Effective hole mass, minimum direct gap and formation energy calculated for crystals that contain strontium

The table lists the effective hole mass, minimum direct gap and formation energy of 9 crystals that contain strontium, calculated with r2SCAN in the unnamed code.

| crystal | hole mass (mₑ) | minimum direct gap (eV) | formation energy (eV/atom) |
|---|---|---|---|
| SrSnS3 (P6_3mc) | 0.7 | 0.58 | -1.12 |
| SrPbO2 (P-3m1) | 0.8 | 1.23 | -1.93 |
| Sr3Si2P4 (C2/c) | 1.3 | 1.44 | -1.04 |
| SrMg2AsP (P4mm) | 0.6 | 2.11 | -1.02 |
| SrSn2PbO6 (I-42m) | 1.4 | 2.67 | -2.03 |
| Sr5TeSe4 (I4/m) | 0.5 | 2.85 | -2.30 |
| SrNb6O16 (Amm2) | 2.5 | 2.87 | -2.97 |
| SrSnO3 (P6_3mc) | 2.0 | 3.04 | -2.20 |
| Sr2Nb2O7 (C2/m) | 2.0 | 4.74 | -3.13 |

In this set, Sr2Nb2O7 has the lowest formation energy, -3.13 eV/atom, and SrMg2AsP the highest, -1.02 eV/atom. The formation energy and the minimum direct gap tend to run in opposite directions: a higher formation energy usually comes with a smaller minimum direct gap. SrMg2AsP and SrSnS3 run against this tendency. The formation energy is -1.02 eV/atom for SrMg2AsP and -1.12 eV/atom for SrSnS3, but the minimum direct gap of SrMg2AsP, 2.11 eV, is larger than that of SrSnS3, 0.58 eV. Crystals that contain oxygen, 5 in this table, reach a mean formation energy of -2.45 eV/atom. The remaining crystals have a mean of -1.37 eV/atom.